# Crystals of space group Cmc2_1, computed minimum direct gap and effective electron mass

This table covers 8 crystals of space group Cmc2_1. The columns give minimum direct gap and effective electron mass, calculated with mBJ in VASP. The structures used here come from a relaxation with r2SCAN. That step came first. Unlike the other values, the mean atomic mass is fixed by the formula.

\begin{tabular}{lrrr}
\hline
crystal & minimum direct gap (eV) & electron mass (mₑ) & mean atomic mass (u) \\
\hline
MgCd2Se3 & 2.500 & 0.22 & 81 \\
In3As2P & 0.928 & 0.07 & 88 \\
Ge3N2O3 & 2.880 & 0.29 & 37 \\
Li2SnO3 & 3.950 & 0.65 & 30 \\
Ga3As2P & 1.757 & 0.19 & 65 \\
Na2GeO3 & 6.172 & 0.68 & 28 \\
Zn3Te2S & 2.790 & 0.19 & 81 \\
MgZnCdO3 & 2.732 & 0.39 & 42 \\
\hline
\end{tabular}

Where the minimum direct gap is larger, the mean atomic mass is mostly lower. Zn3Te2S does not follow this. Its minimum direct gap is larger than that of Ga3As2P, 2.790 eV against 1.757 eV. Yet its mean atomic mass is higher: 81 u against 65 u. The minimum direct gap is largest for Na2GeO3 (6.172 eV) and smallest for In3As2P (0.928 eV). The crystals that contain oxygen number 4. Their minimum direct gap is 3.933 eV on average, against 1.994 eV for the others.